**Crystals that contain manganese: density, degree of spin polarisation near the Fermi level and maximum atomic spin moment**

Let us work through a set of 11 crystals that contain manganese. Their density, degree of spin polarisation near the Fermi level and maximum atomic spin moment were calculated with VASP at the AM05 level and are listed below.

| crystal | density (g/cm³) | degree of spin polarisation (%) | max. spin moment of an atom (μB) |
|---|---|---|---|
| MnFe2PdPt2 (P4/mmm) | 13.54 | 34 | 3.53 |
| MnNi (CsCl type) | 8.01 | 64 | 3.40 |
| MnFe2NiPt2 (P4/mmm) | 13.29 | 39 | 3.48 |
| MnNiPdPt (Pmmm) | 13.10 | 9 | 3.46 |
| La2MnCoO6 (R-3) | 7.15 | 82 | 2.84 |
| MnNiAgGe (F-43m) | 8.86 | 1 | 3.61 |
| MnNi2Sb (Heusler) | 9.22 | 11 | 3.47 |
| MnAlNiSn (F-43m) | 7.22 | 65 | 3.21 |
| Mn2Pd5Pt (P4/mmm) | 12.20 | 3 | 3.77 |
| MnFeCo3Ni3 (P4mm) | 9.17 | 1 | 2.62 |
| NbMnP2 (P-3m1) | 6.34 | 3 | 1.72 |

There is a clear tendency here: where the maximum atomic spin moment is larger, the density is usually higher too. Compare MnNiAgGe and MnNiPdPt. MnNiAgGe has the larger maximum atomic spin moment, 3.61 μB against 3.46 μB. But its density, 8.86 g/cm³, is lower than the 13.10 g/cm³ of MnNiPdPt. Look at MnNi next to MnNiPdPt: a maximum atomic spin moment of 3.40 μB against 3.46 μB is hardly a difference, but a density of 8.01 g/cm³ against 13.10 g/cm³ clearly is.